We calculated the band gaps of 10 crystals of space group P-4m2. The method was PW91. The calculations ran in FLEUR. These calculations start from structures relaxed with PBE. The mean atomic mass was not calculated. It is taken from the formula.

```json
[
  {"crystal": "In2SbN", "mean atomic mass (u)": 91, "band gap (eV)": 0.00},
  {"crystal": "In2SbAs", "mean atomic mass (u)": 107, "band gap (eV)": 0.00},
  {"crystal": "Ga2SbAs", "mean atomic mass (u)": 84, "band gap (eV)": 0.00},
  {"crystal": "LaNbO4", "mean atomic mass (u)": 49, "band gap (eV)": 1.38},
  {"crystal": "NbAlO4", "mean atomic mass (u)": 31, "band gap (eV)": 2.20},
  {"crystal": "GaAlN2", "mean atomic mass (u)": 31, "band gap (eV)": 2.66},
  {"crystal": "Na2LiInP2", "mean atomic mass (u)": 38, "band gap (eV)": 0.43},
  {"crystal": "GaInP2", "mean atomic mass (u)": 62, "band gap (eV)": 0.71},
  {"crystal": "In2SbP", "mean atomic mass (u)": 96, "band gap (eV)": 0.00},
  {"crystal": "InBN2", "mean atomic mass (u)": 38, "band gap (eV)": 0.69}
]
```

As a rule, a higher mean atomic mass goes with a smaller band gap in this table. An exception is GaInP2. Its mean atomic mass of 62 u is higher than the 38 u of Na2LiInP2. Its band gap of 0.71 eV is larger than the 0.43 eV of Na2LiInP2. Take the 4 crystals that contain antimony. Their band gaps average 0.00 eV. The remaining crystals average 1.34 eV. Band gaps calculated with PW91 are usually smaller than measured ones.